The ionisation energy, minimum direct gap and electron affinity of films with (110) faces that contain oxygen

Calculations with LDA in GPAW 26.7.0 give the ionisation energy, minimum direct gap and electron affinity of the 7 films with (110) faces that contain oxygen collected in the table. The geometries were not relaxed with the method used here but beforehand with r2SCAN.

| crystal | crystal structure | film | ionisation energy (eV) | minimum direct gap (eV) | electron affinity (eV) |
|---|---|---|---|---|---|
| SiO2(110) | rutile | 5.9 Å | 8.393 | 4.226 | 4.2 |
| HfO2(110) | I4_1/amd | 8.4 Å | 6.642 | 3.793 | 2.9 |
| TiO2(110) | rutile | 13.0 Å | 7.676 | 2.017 | 5.7 |
| NbBiO4(110) | Cmc2_1 | 11.3 Å | 6.783 | 2.573 | 4.3 |
| ZnO(110) | zinc blende | 9.7 Å | 6.263 | 1.116 | 5.1 |
| YPO4(110) | I4_1/amd | 12.2 Å | 7.637 | 4.745 | 2.9 |
| AlPO4(110) | C222_1 | 5.1 Å | 8.685 | 5.784 | 2.9 |

On the whole, the minimum direct gap is smaller where the electron affinity is larger, though the tendency is not without exceptions. An exception is SiO2(110): its electron affinity is larger than that of HfO2(110) (4.2 eV against 2.9 eV), yet its minimum direct gap is larger (4.226 eV against 3.793 eV).